For 21 crystals of space group R3m, the minimum optical phonon frequency, Young's modulus and elastic constant C44 were calculated with PET-OMAD-S, using UPET, and are collected in the following table.

| crystal | min. optical phonon at Γ (cm⁻¹) | Young's modulus (GPa) | C44 (GPa) |
|---|---|---|---|
| Al2B2Sb3As | 34 | 75.7 | 25.39 |
| ZrNbSiC | 152 | 155.1 | 47.62 |
| CdRuBiP | 32 | 35.8 | 15.02 |
| Al3GaSb2As2 | 43 | 77.2 | 27.77 |
| Ga4In3N7 | 44 | 181.8 | 57.51 |
| Ga2PN | 95 | 143.5 | 53.11 |
| Si3Ge | 84 | 120.5 | 42.75 |
| Hf3Ta2Nb2N7 | 43 | 359.6 | 206.71 |
| Ti5V2C2N5 | 105 | 416.9 | 195.32 |
| InCdSbS | 39 | 49.5 | 16.20 |
| Mg3Cd2Se2S3 | 28 | 41.1 | 12.90 |
| Al2NiCu | 72 | 103.1 | 30.24 |
| KLaAsCl | 81 | 34.3 | 14.29 |
| Cd4HgRh2Si | 40 | 40.8 | 12.69 |
| Li4Au2SnPb | 35 | 50.2 | 17.23 |
| Mg2BeHg2Te5 | 15 | 34.0 | 10.93 |
| AlGa3InSb5 | 28 | 62.9 | 21.53 |
| YSc4In2N7 | 68 | 284.3 | 96.38 |
| MgCd3Te2S2 | 25 | 39.4 | 12.35 |
| YSc3InN5 | 93 | 301.5 | 109.99 |
| HfTiC | 197 | 157.1 | 36.39 |

The Young's modulus ranges from 34.0 GPa for Mg2BeHg2Te5 to 416.9 GPa for Ti5V2C2N5. The elastic constant C44 and the Young's modulus broadly rise together: the crystals with a higher elastic constant C44 mostly have a higher Young's modulus. This does not hold for CdRuBiP and Mg3Cd2Se2S3. The elastic constant C44 of CdRuBiP is higher (15.02 GPa against 12.90 GPa), but its Young's modulus is lower, at 35.8 GPa against 41.1 GPa. Averaged over the 6 crystals that contain nitrogen, the Young's modulus comes to 281.3 GPa. The other crystals give a mean of 71.8 GPa.